For 7 crystals that contain niobium I computed the Fermi velocity and density of states at the Fermi level with PBEsol in the unnamed plane-wave code. The table gives the results. The mean atomic mass is not a calculated result but follows from the formula.

| crystal | structure | mean Fermi velocity (×10⁵ m/s) | DOS at the Fermi level (states/eV per atom) | mean atomic mass (u) |
|---|---|---|---|---|
| ErNbC2 | R-3m | 0.94 | 1.7 | 71 |
| NbAlW | P-6m2 | 4.58 | 0.7 | 101 |
| TaNbSi2 | R-3m | 5.59 | 0.6 | 83 |
| LaNbC2 | R-3m | 4.44 | 0.3 | 64 |
| Nb2CS | Imm2 | 3.27 | 0.2 | 57 |
| TaNbN2 | P-6m2 | 4.58 | 0.2 | 75 |
| LuNbC2 | R-3m | 5.19 | 0.2 | 73 |

TaNbSi2 has the highest Fermi velocity in the table (5.59 ×10⁵ m/s), and ErNbC2 has the lowest Fermi velocity (0.94 ×10⁵ m/s). As a tendency, I see a higher Fermi velocity in the crystals whose mean atomic mass is higher. This does not hold for NbAlW and LuNbC2. With 101 u against 73 u, NbAlW has the higher mean atomic mass, yet its Fermi velocity is lower: 4.58 ×10⁵ m/s against 5.19 ×10⁵ m/s. Averaged over the 4 crystals that contain carbon, the Fermi velocity is 3.46 ×10⁵ m/s, against 4.92 ×10⁵ m/s for the rest.